# Table of formation energies for crystals that contain germanium

Calculations with PBE, carried out in VASP 6.6.1, gave the formation energies of 19 crystals that contain germanium shown in the table. The values of mean atomic mass were taken from the formulas and were not part of the computed results.

```json
[
  {"crystal": "SrFeGe", "structure": "Cmcm", "mean atomic mass (u)": 72.0, "formation energy (eV/atom)": -0.12},
  {"crystal": "SiGe4SnN8", "structure": "R3m", "mean atomic mass (u)": 39.2, "formation energy (eV/atom)": 0.03},
  {"crystal": "PtIr3Si3Ge", "structure": "Pm", "mean atomic mass (u)": 116.1, "formation energy (eV/atom)": -0.63},
  {"crystal": "Ge2Sb2Te2Se2S", "structure": "Cm", "mean atomic mass (u)": 92.7, "formation energy (eV/atom)": -0.12},
  {"crystal": "HoMn6Ge2Sn4", "structure": "P6/mmm", "mean atomic mass (u)": 85.7, "formation energy (eV/atom)": -0.21},
  {"crystal": "ZrGe", "structure": "Pnma", "mean atomic mass (u)": 81.9, "formation energy (eV/atom)": -0.81},
  {"crystal": "Zr2Si3Ge", "structure": "C2/m", "mean atomic mass (u)": 56.6, "formation energy (eV/atom)": -0.65},
  {"crystal": "Ni6SiGe2", "structure": "P-6", "mean atomic mass (u)": 58.4, "formation energy (eV/atom)": -0.38},
  {"crystal": "ScNi4Ge2", "structure": "P4_2/mnm", "mean atomic mass (u)": 60.7, "formation energy (eV/atom)": -0.50},
  {"crystal": "YMn6Si4Ge2", "structure": "P6/mmm", "mean atomic mass (u)": 52.0, "formation energy (eV/atom)": -0.41},
  {"crystal": "YMgGe", "structure": "Cmcm", "mean atomic mass (u)": 61.9, "formation energy (eV/atom)": -0.58},
  {"crystal": "Ge4SnSe5", "structure": "R-3m", "mean atomic mass (u)": 80.4, "formation energy (eV/atom)": -0.25},
  {"crystal": "Pd3GePb2", "structure": "R-3m", "mean atomic mass (u)": 134.4, "formation energy (eV/atom)": -0.25},
  {"crystal": "Y2CoSiGe", "structure": "C2/m", "mean atomic mass (u)": 67.5, "formation energy (eV/atom)": -0.80},
  {"crystal": "Er2Mn2Ge3", "structure": "Cmcm", "mean atomic mass (u)": 94.6, "formation energy (eV/atom)": -0.50},
  {"crystal": "ZnAl2GeC", "structure": "P3m1", "mean atomic mass (u)": 40.8, "formation energy (eV/atom)": 0.26},
  {"crystal": "GeSeS", "structure": "Imma", "mean atomic mass (u)": 61.2, "formation energy (eV/atom)": -0.13},
  {"crystal": "Co2PdPtSiGe3", "structure": "Pm", "mean atomic mass (u)": 83.2, "formation energy (eV/atom)": -0.41},
  {"crystal": "PdPtGe", "structure": "P-62m", "mean atomic mass (u)": 124.7, "formation energy (eV/atom)": -0.48}
]
```

Of the crystals in the table, ZnAl2GeC had the highest formation energy (0.26 eV/atom) and ZrGe the lowest formation energy (−0.81 eV/atom). The data gave no indication that the formation energy and the mean atomic mass were related. Grouping the crystals showed that the 3 that contain yttrium had an average formation energy of −0.60 eV/atom, while the remaining ones had an average of −0.32 eV/atom.